Calculated Poisson's ratios for crystals of space group R-3m

The table lists the Poisson's ratios of 11 crystals of space group R-3m, calculated with optB88-vdW in SIESTA 5.4.2. Mean atomic masses come from the formulas, not from the calculations.

| crystal | Poisson's ratio | mean atomic mass (u) |
|---|---|---|
| SrPbF4 | 0.36 | 62 |
| HgCl2 | 0.33 | 90 |
| YGaN2 | 0.39 | 47 |
| ZnCl2 | 0.30 | 45 |
| MgCl2 | 0.27 | 32 |
| CoCl2 | 0.31 | 43 |
| FeCl2 | 0.29 | 42 |
| BaSrF4 | 0.33 | 50 |
| C | 0.21 | 12 |
| CdCl2 | 0.30 | 61 |
| ZnGeN2 | 0.25 | 42 |

YGaN2 has the highest Poisson's ratio in the table, 0.39, and C the lowest Poisson's ratio, 0.21. Poisson's ratio and mean atomic mass mostly rise together: a higher Poisson's ratio usually means a higher mean atomic mass. YGaN2 goes against this: its Poisson's ratio is higher than that of HgCl2 (0.39 against 0.33), yet its mean atomic mass is lower (47 u against 90 u).